The minimum optical phonon frequency and formation energy shown here for 7 crystals that contain aluminium come from PBEsol+D3(BJ) calculations run in GPAW. No calculation is involved in the mean atomic mass, which is taken from the formula.

```json
[
  {"crystal": "LiAl", "structure": "Fd-3m", "min. optical phonon at Γ (cm⁻¹)": 292, "formation energy (eV/atom)": -0.1846, "mean atomic mass (u)": 17},
  {"crystal": "Al2SbP", "structure": "P-4m2", "min. optical phonon at Γ (cm⁻¹)": 85, "formation energy (eV/atom)": -0.2124, "mean atomic mass (u)": 52},
  {"crystal": "Al2AsP", "structure": "Pmn2_1", "min. optical phonon at Γ (cm⁻¹)": 83, "formation energy (eV/atom)": -0.4323, "mean atomic mass (u)": 40},
  {"crystal": "Al3AsP2", "structure": "P3m1", "min. optical phonon at Γ (cm⁻¹)": 72, "formation energy (eV/atom)": -0.4554, "mean atomic mass (u)": 36},
  {"crystal": "AlInAsP", "structure": "R3m", "min. optical phonon at Γ (cm⁻¹)": 57, "formation energy (eV/atom)": -0.2775, "mean atomic mass (u)": 62},
  {"crystal": "Al2Se2BrCl", "structure": "Pmm2", "min. optical phonon at Γ (cm⁻¹)": 57, "formation energy (eV/atom)": -1.1074, "mean atomic mass (u)": 55},
  {"crystal": "AlTlAsP", "structure": "R3m", "min. optical phonon at Γ (cm⁻¹)": 46, "formation energy (eV/atom)": -0.0743, "mean atomic mass (u)": 84}
]
```

With 292 cm⁻¹, LiAl has the highest minimum optical phonon frequency listed, while AlTlAsP has the lowest at 46 cm⁻¹. As a rule, a higher mean atomic mass goes with a lower minimum optical phonon frequency in this table, though not in every case. One exception is Al2SbP: its mean atomic mass is higher than that of Al3AsP2 (52 u against 36 u), yet its minimum optical phonon frequency is higher (85 cm⁻¹ against 72 cm⁻¹). Averaged over the 4 crystals that contain arsenic, the minimum optical phonon frequency is 64 cm⁻¹. For the rest it is 145 cm⁻¹.